Point defects in crystals that contain germanium: defect formation energy and maximum shift of a host atom

The defect formation energy and maximum shift of a host atom of 7 point defects in crystals that contain germanium are shown below. They were computed with VASP 6.6.1 at the PBE level.

| crystal | crystal structure | defect | defect formation energy (eV) | max. shift of a host atom (Å) |
|---|---|---|---|---|
| Hf2Ge | I4/mcm | Hf-on-Ge antisite, −2% biaxial strain in the (001) plane, cell of 24 atoms | 4.75 | 0.071 |
| Hf4Ni4Si3Ge | P-43m | Ni-on-Hf antisite (site 1 of 2), cell of 24 atoms | 4.02 | 0.081 |
| Ge | diamond | Li interstitial, cell of 33 atoms | 0.15 | 0.084 |
| SiGeO4 | Cmmm | Ge-on-Si antisite, cell of 24 atoms | 3.09 | 0.086 |
| RuGe | P2_13 | Ru vacancy, cell of 31 atoms | 0.13 | 0.167 |
| MgGeO3 | R32 | Ge-on-Mg antisite, cell of 40 atoms | 5.20 | 0.184 |
| GeSb2Te4 | – | Te vacancy (next to 3 Ge and 3 Sb), sheet, cell of 27 atoms | 1.46 | 0.329 |

Among these crystals, the maximum shift of a host atom is largest for the Te vacancy in GeSb2Te4 and smallest for the Hf-on-Ge antisite in Hf2Ge. The values are 0.329 Å and 0.071 Å. These crystals show no clear trend in the defect formation energy with the maximum shift of a host atom.

All defects here are neutral, and their energies refer to atoms exchanged with the pure elements.